The Poisson's ratio, Debye temperature and elastic constant C13 of crystals that contain tin from calculation

The table lists the Poisson's ratio, Debye temperature and elastic constant C13 of 8 crystals that contain tin. I calculated all values with PET-OMat-S in UPET 0.3.1.

```
crystal             Poisson's ratio  elastic Debye temperature (K)  C13 (GPa)
GaAg6Sn (P-6m2)                0.43                         133.77      62.03
SnSb2Te2Se2 (R-3m)             0.34                         175.48      37.10
SiSn2Pb (R3m)                  0.27                         191.79      18.68
Sn2PbSe2S (P-3m1)              0.29                         210.62      40.41
Ge2SnTe2Se (P-3m1)             0.26                         229.41      36.12
CsLaSn2S6 (P4/mmm)             0.31                         255.00      28.44
TiSn3S8 (R-3m)                 0.22                         293.95      16.53
Fe2SnPbO6 (R3)                 0.32                         390.29      74.28
```

The elastic constant C13 and the Poisson's ratio tend to move together in this set: crystals with a higher elastic constant C13 usually have a higher Poisson's ratio. An exception to this is Sn2PbSe2S. Its elastic constant C13 (40.41 GPa) is higher than that of SnSb2Te2Se2 (37.10 GPa), yet its Poisson's ratio (0.29) is lower than the 0.34 of SnSb2Te2Se2. In this set, Fe2SnPbO6 has the highest elastic constant C13 and TiSn3S8 the lowest elastic constant C13, with values of 74.28 GPa and 16.53 GPa. For the crystals that contain sulfur, 3 in all, the mean elastic constant C13 comes to 28.46 GPa, against 45.64 GPa for the remaining ones.